# Crystals that contain magnesium: minimum direct gaps

The table lists the minimum direct gaps of 7 crystals that contain magnesium, calculated with LAK in VASP 6.6.1. The crystal structures come from an earlier relaxation with LDA. The mean atomic mass column reflects the formula of each crystal, not a computed value.

```
crystal    structure  minimum direct gap (eV)  mean atomic mass (u)
MgH2          rutile                     5.57                   8.8
CaMgSi2O6       C2/c                     6.35                  21.7
Mg2GeSnO6         R3                     4.57                  33.6
MgZn2O3       Cmc2_1                     2.49                  33.8
MgZn3O4         P3m1                     1.96                  35.6
MgZn2CdO4       P4mm                     2.99                  41.4
MgIn2GeO6      P-6m2                     0.87                  42.3
```

A larger minimum direct gap usually goes with a lower mean atomic mass in this set. The trend fails for CaMgSi2O6 against MgH2: CaMgSi2O6 leads in minimum direct gap (6.35 eV against 5.57 eV), but its mean atomic mass is higher (21.7 u against 8.8 u).

The mean minimum direct gap is 2.48 eV over the 3 crystals that contain zinc and 4.34 eV over the others. At 6.35 eV, the minimum direct gap of CaMgSi2O6 is the largest in the set. MgIn2GeO6 has the smallest, 0.87 eV.